# Numerical results for films with (100) faces: mean nearest-neighbour distance and work function

For 15 films with (100) faces, the mean nearest-neighbour distance and work function were calculated with r2SCAN, using VASP 6.6.1, and are listed below.

| crystal | crystal structure | film | mean nearest-neighbour distance (Å) | work function (eV) |
|---|---|---|---|---|
| MgZnCdO3(100) | P2_1/m | 11.0 Å | 2.09 | 4.959 |
| Pt2SiGe(100) | Pmma | 4.9 Å | 2.44 | 4.953 |
| PdIrGe(100) | P4/nmm | 5.8 Å | 2.45 | 4.940 |
| HfCoNiSi2(100) | P4/nmm | 3.7 Å | 2.27 | 4.697 |
| Ti2PdPtSi2(100) | Pmn2_1 | 5.7 Å | 2.45 | 4.526 |
| LaIrGe3(100) | I4mm | 4.4 Å | 2.61 | 4.281 |
| LuNi2B2C(100) | I4/mmm | 5.1 Å | 1.82 | 4.224 |
| YRh2Si2(100) | I4/mmm | 8.0 Å | 2.49 | 4.215 |
| LaRhGe3(100) | I4mm | 8.8 Å | 2.58 | 4.112 |
| LaGa3Cu(100) | I4mm | 4.2 Å | 2.62 | 4.048 |
| Nb3Al8(100) | C2/m | 4.6 Å | 2.66 | 4.013 |
| Sc3CoC4(100) | Immm | 5.1 Å | 1.82 | 3.951 |
| SrCu2As2(100) | I4/mmm | 8.3 Å | 2.53 | 3.484 |
| Nb2C(100) | Pnma | 5.4 Å | 2.12 | 3.310 |
| Hf6CN5(100) | C2/m | 13.5 Å | 2.21 | 1.998 |

In this set, the mean nearest-neighbour distance does not follow the work function in any clear way. For the 4 crystals that contain carbon, the mean work function is 3.371 eV. The remaining entries average 4.384 eV.

MgZnCdO3(100) shows the largest work function in the table, 4.959 eV. The smallest work function, 1.998 eV, belongs to Hf6CN5(100). A similar work function does not imply a similar mean nearest-neighbour distance: LaIrGe3(100) has 4.281 eV and 2.61 Å, LuNi2B2C(100) has 4.224 eV and 1.82 Å.